# Computed band gaps of selected crystals of space group Cm that contain tin

We calculated the band gaps of 8 crystals of space group Cm that contain tin with revTPSS in VASP, and the table summarizes the results. We took the structures as relaxed with PBE and did not relax them again. The mean atomic mass in the table is not a result of the calculations. It follows directly from the formula.

```
crystal	band gap (eV)	mean atomic mass (u)
AlGaCd3SnO8	0.62	48.6
MnFe5Ge2Sn2	0.00	71.7
Si6GeSn	0.25	45.0
Ga2Cd3SnO8	0.41	51.7
GeSn6C5	0.00	70.4
SiGe2Sn	0.00	73.0
Al2Cd3SnO8	0.74	45.6
Si3Ge3SnC	0.00	54.1
```

Averaged over the 3 crystals that contain cadmium, the band gap is 0.59 eV. For the remaining crystals the mean is 0.05 eV. The band gap and the mean atomic mass tend to move in opposite directions here: a larger band gap usually comes with a lower mean atomic mass. The trend does not hold for AlGaCd3SnO8 and Si6GeSn. The band gap is 0.62 eV for AlGaCd3SnO8 and 0.25 eV for Si6GeSn, while the mean atomic mass is 48.6 u and 45.0 u respectively, so the mean atomic mass of AlGaCd3SnO8 is higher.